### Calculated density and mean nearest-neighbour distance of crystals of space group Pm-3m

For 11 crystals of space group Pm-3m, density and mean nearest-neighbour distance were computed. The method was PBEsol, and the program was Quantum ESPRESSO. The table shows the results.

| crystal | density (g/cm³) | mean nearest-neighbour distance (Å) |
|---|---|---|
| Na3LiI4 | 3.87 | 3.151 |
| Zr4PN3 | 6.77 | 2.377 |
| Cr3CuC | 7.16 | 2.043 |
| Ca3SnSe | 3.38 | 2.917 |
| Fe3NiO | 7.71 | 2.023 |
| La3ScAs4 | 5.92 | 2.989 |
| SrCd3F8 | 5.81 | 2.362 |
| Y3GaN4 | 6.04 | 2.381 |
| Nb3WC4 | 9.83 | 2.209 |
| Zn4S3O | 5.41 | 2.429 |
| Ca3PN | 2.71 | 2.524 |

Where the density is higher, the mean nearest-neighbour distance is mostly smaller. Na3LiI4 and Ca3PN break the trend. The density is higher for Na3LiI4 (3.87 g/cm³) than for Ca3PN (2.71 g/cm³). The mean nearest-neighbour distance is larger for Na3LiI4 (3.151 Å) than for Ca3PN (2.524 Å). For La3ScAs4 and SrCd3F8, the density is close: 5.92 g/cm³ and 5.81 g/cm³. The mean nearest-neighbour distance, however, is 2.989 Å for La3ScAs4 and 2.362 Å for SrCd3F8.